The table lists the surface energy, work function and mean nearest-neighbour distance of 12 films that contain arsenic, as calculated with PBEsol in the unnamed plane-wave code.

| crystal | crystal structure | film | surface energy (J/m²) | work function (eV) | mean nearest-neighbour distance (Å) |
|---|---|---|---|---|---|
| CuGeAsSe(11-20) | R3m | 5.9 Å | 0.6 | 5.1 | 2.36 |
| MgSnAs2(11-20) | R3m | 6.4 Å | 0.6 | 5.0 | 2.55 |
| MoAs2(110) | C2/m | 6.1 Å | 1.3 | 4.8 | 2.53 |
| FeAsSe(010) | P2_1/c | 8.7 Å | 1.3 | 4.7 | 2.27 |
| Ni4BiAs3(100) | Imm2 | 5.5 Å | 1.1 | 4.6 | 2.34 |
| Nb2As3P(010) | Cm | 6.7 Å | 1.8 | 4.6 | 2.51 |
| EuFe2As2(101) | I4/mmm | 7.4 Å | 1.5 | 4.5 | 2.41 |
| SrRu2As2(100) | I4/mmm | 8.3 Å | 1.6 | 4.1 | 2.56 |
| La5As4P(010) | Immm | 9.1 Å | 0.7 | 3.7 | 2.99 |
| LiMgAs(100) | P4/nmm | 11.8 Å | 0.9 | 3.7 | 2.56 |
| BaHfAs2(11-20) | R-3m | 10.0 Å | 0.9 | 3.5 | 2.78 |
| Sr2As(100) | I4/mmm | 4.8 Å | 0.3 | 2.2 | 3.09 |

Mean nearest-neighbour distance and work function tend to run in opposite directions: where the mean nearest-neighbour distance is larger, the work function is mostly smaller. An exception is found for MgSnAs2(11-20) and Ni4BiAs3(100): the mean nearest-neighbour distance of MgSnAs2(11-20) is larger (2.55 Å against 2.34 Å), yet its work function is larger (5.0 eV against 4.6 eV). For CuGeAsSe(11-20) and FeAsSe(010), too, the tendency does not hold. The mean nearest-neighbour distance of CuGeAsSe(11-20) is larger (2.36 Å against 2.27 Å), but a work function of 5.1 eV is calculated for CuGeAsSe(11-20), which is larger than the 4.7 eV obtained for FeAsSe(010). A nearly equal mean nearest-neighbour distance (2.55 Å and 2.56 Å) does not imply a similar work function, as is seen for MgSnAs2(11-20) and LiMgAs(100), with 5.0 eV and 3.7 eV.